**Density, density of states near the Fermi level and lattice parameter a of crystals of space group P4/mmm**

For 8 crystals of space group P4/mmm, the density, density of states near the Fermi level and lattice parameter a were calculated with HSEsol+SOC, using the unnamed code. The values are given in the table below.

| crystal | density (g/cm³) | DOS within 0.2 eV of the Fermi level (states/eV per atom) | a (Å) |
|---|---|---|---|
| V5Mo3 | 8.4 | 0.832 | 3.0050 |
| Al2CuRu3 | 9.2 | 0.779 | 2.9290 |
| Ta5Mo3 | 14.9 | 0.714 | 3.2030 |
| Nb5Mo3 | 9.5 | 0.625 | 3.1934 |
| W5Mo3 | 16.2 | 0.353 | 3.1338 |
| Al2CuRh3 | 9.3 | 0.307 | 2.9387 |
| Al2Ni3Cu | 7.2 | 0.298 | 2.9026 |
| Al2CuPt3 | 14.2 | 0.228 | 3.1226 |

A larger lattice parameter a tends to go with a higher density in this table. This does not hold for V5Mo3 and Al2CuRu3. The lattice parameter a of V5Mo3 is larger (3.0050 Å against 2.9290 Å), but its density is lower (8.4 g/cm³ against 9.2 g/cm³). The smallest lattice parameter a is obtained for Al2Ni3Cu, with 2.9026 Å, and the largest for Ta5Mo3, with 3.2030 Å. Along V5Mo3 3.0050 Å, Nb5Mo3 3.1934 Å, Ta5Mo3 3.2030 Å, where only one element moves down its group, each step is accompanied by a rise in the lattice parameter a.